**Films that contain manganese: density of states near the Fermi level, maximum atomic spin moment and surface energy**

The table lists the density of states near the Fermi level, maximum atomic spin moment and surface energy of 9 films that contain manganese, calculated with PBE in FLEUR.

| crystal | crystal structure | film | DOS within 0.2 eV of the Fermi level (states/eV per atom) | max. spin moment of an atom (μB) | surface energy (J/m²) |
|---|---|---|---|---|---|
| MnFe2(001) | Fmmm | 6.0 Å | 1.353 | 2.3 | 2.6 |
| MnNi3(111) | Cu3Au type | 6.2 Å | 1.225 | 3.6 | 2.1 |
| MnPt3(111) | Cu3Au type | 4.5 Å | 1.185 | 4.0 | 1.6 |
| Mn2As(001) | P4/nmm | 12.6 Å | 1.040 | 3.3 | 1.2 |
| TiMnCo2(110) | Heusler | 4.1 Å | 0.946 | 3.1 | 2.2 |
| MnGa(110) | P4/mmm | 9.6 Å | 0.675 | 3.2 | 1.4 |
| MnNi2Ge(110) | Heusler | 8.2 Å | 0.667 | 3.8 | 1.3 |
| MnO(110) | rock salt | 9.4 Å | 0.575 | 4.2 | 1.1 |
| Mn2NiAu(110) | P4/mmm | 8.3 Å | 0.533 | 3.8 | 1.3 |

In most cases, a crystal with a higher surface energy has a smaller maximum atomic spin moment. MnPt3(111) and Mn2As(001) are an exception. With 1.6 J/m² against 1.2 J/m², MnPt3(111) has the higher surface energy, yet its maximum atomic spin moment of 4.0 μB is larger than the 3.3 μB of Mn2As(001). MnNi3(111) also deviates. Its surface energy of 2.1 J/m² is higher than the 1.4 J/m² of MnGa(110), but its maximum atomic spin moment of 3.6 μB is larger than the 3.2 μB of MnGa(110). The maximum atomic spin moment ranges from 2.3 μB for MnFe2(001) to 4.2 μB for MnO(110).